## Comparison of crystals that contain oxygen by effective electron mass, mean nearest-neighbour distance and band gap

We calculate effective electron mass, mean nearest-neighbour distance and band gap for 12 crystals that contain oxygen with optB86b-vdW, using VASP, and list them below. The mean atomic mass is not a calculated result. It follows from the formula.

\begin{tabular}{lrrrrr}
\hline
crystal & structure & electron mass (mₑ) & mean nearest-neighbour distance (Å) & mean atomic mass (u) & band gap (eV) \\
\hline
Cd2Bi2BrClO4 & Pm & 0.58 & 2.29 & 82.2 & 2.76 \\
SnPbO3 & P4mm & 0.26 & 2.15 & 74.8 & 1.12 \\
PbZrO3 & P4mm & 0.33 & 2.15 & 69.3 & 2.24 \\
Ba2TiSnO6 & Pmm2 & 0.36 & 2.14 & 53.7 & 2.01 \\
Ba3MgNb2O9 & P-3m1 & 0.77 & 2.17 & 51.1 & 2.85 \\
SnO2 & rutile & 0.17 & 2.07 & 50.2 & 0.81 \\
LaYV2O8 & I-4 & 2.13 & 1.85 & 38.1 & 2.75 \\
YAlO3 & cubic perovskite & 0.46 & 2.00 & 32.8 & 2.88 \\
Ca2ZnO3 & P-6m2 & 0.34 & 2.22 & 32.3 & 1.46 \\
TiO2 & I4\_1/amd & 0.58 & 1.94 & 26.6 & 2.04 \\
SiO2 & rutile & 0.44 & 1.77 & 20.0 & 5.31 \\
CO2 & Cmce & 0.74 & 1.18 & 14.7 & 6.49 \\
\hline
\end{tabular}

The largest effective electron mass belongs to LaYV2O8 (2.13 mₑ), the smallest to SnO2 (0.17 mₑ). A larger effective electron mass mostly goes with a larger band gap. Not every pair follows the rule. The effective electron mass of LaYV2O8 is larger than that of SiO2, 2.13 mₑ against 0.44 mₑ, yet its band gap, 2.75 eV, is smaller than that of SiO2, 5.31 eV.